The band gap and lattice parameter a of 9 crystals of space group P2 that contain oxygen are collected here. Each value is the result of a calculation with r2SCAN in VASP.

```
crystal     band gap (eV)  a (Å)
ZrHf2NbO8             0.0  5.654
NbSiO4                0.0  5.600
HfNbSi2O8             0.0  5.189
TiV2WO8               0.2  4.557
LaTiTaNbO8            0.4  5.064
TiSiGeO6              4.7  5.276
HfSiGeO6              5.1  5.313
ZrSiGeO6              5.2  5.313
ZrSiO4                5.2  5.741
```

In the series TiSiGeO6 4.7 eV, ZrSiGeO6 5.2 eV, HfSiGeO6 5.1 eV, one element moves down its group, but the band gap neither rises nor falls all the way. The band gap and the lattice parameter a show no clear relation in this table.